Mean nearest-neighbour distance and band gap computed for crystals that contain magnesium

The following table gives calculated mean nearest-neighbour distance and band gap for 16 crystals that contain magnesium. The calculations used RPBE and were carried out with VASP 6.6.1. The mean atomic mass is determined by the formula and is therefore independent of the method used.

| crystal | structure | mean nearest-neighbour distance (Å) | band gap (eV) | mean atomic mass (u) |
|---|---|---|---|---|
| MgO2 | R-3m | 1.71 | 2.3 | 18.77 |
| MgO2 | Pa-3 | 1.72 | 3.7 | 18.77 |
| MgGeN2 | P2_1/c | 1.95 | 2.1 | 31.24 |
| MgO | zinc blende | 2.01 | 3.5 | 20.15 |
| Mg2CdO3 | P3m1 | 2.04 | 1.1 | 34.84 |
| Mg4TeSe3 | R3m | 2.64 | 1.6 | 57.72 |
| Mg2CdHgSe4 | Pmm2 | 2.65 | 1.0 | 84.69 |
| BaMg2P2 | P-3m1 | 2.79 | 1.2 | 49.58 |
| BaMg2As2 | P-3m1 | 2.87 | 1.2 | 67.16 |
| MgZn | Pmma | 2.89 | 0.0 | 44.84 |
| MgPbSe2 | P4/mmm | 2.99 | 0.0 | 97.36 |
| LiMg | CsCl type | 3.01 | 0.0 | 15.62 |
| Li4Mg3Bi | Im-3m | 3.02 | 0.0 | 38.71 |
| MgAl | R-3m | 3.03 | 0.0 | 25.64 |
| BaMg2Sb2 | P-3m1 | 3.07 | 0.9 | 85.89 |
| Li2MgBi | P4/mmm | 3.13 | 0.0 | 61.79 |

- The mean band gap is 2.6 eV for the 4 crystals that contain oxygen and 0.7 eV for the rest of the table.
- As a tendency, the mean nearest-neighbour distance is smaller for crystals whose band gap is larger.
- One case that departs from this is BaMg2Sb2, whose band gap of 0.9 eV exceeds the 0.0 eV of MgZn, while its mean nearest-neighbour distance of 3.07 Å is larger than the 2.89 Å of MgZn.